# Crystals that contain arsenic: density, elastic constant C13, bulk modulus and volume per atom

Listed here are density, elastic constant C13, bulk modulus and volume per atom for 8 crystals that contain arsenic. They were obtained from calculations with the unnamed code at the r2SCAN level.

```
crystal,structure,density (g/cm³),C13 (GPa),bulk modulus (GPa),volume per atom (Å³)
Al3AsN2,I-4m2,3.72,120,142.71,13.66
AlInAsP,P3m1,4.24,36,71.15,24.24
AlInSbAs,P3m1,4.86,27,56.39,28.89
Ga2In5As7,R3m,5.47,33,59.73,26.86
GaIn6As7,R3,5.52,32,59.42,27.59
Ga3AsN2,I-4m2,5.93,104,133.39,14.55
In3AsN2,I-4m2,6.44,87,100.47,19.21
PtAs,NiAs type,12.60,123,156.66,17.79
```

PtAs has the highest elastic constant C13 in this set (123 GPa). The lowest value is that of AlInSbAs (27 GPa). For all crystals listed, the order by elastic constant C13 matches the order by bulk modulus without deviation.

The mean elastic constant C13 is 43 GPa over the 5 crystals that contain indium and 116 GPa over all other entries. Replacing one element by the next one down its group reduces the elastic constant C13 at every step: Al3AsN2 120 GPa, Ga3AsN2 104 GPa, In3AsN2 87 GPa.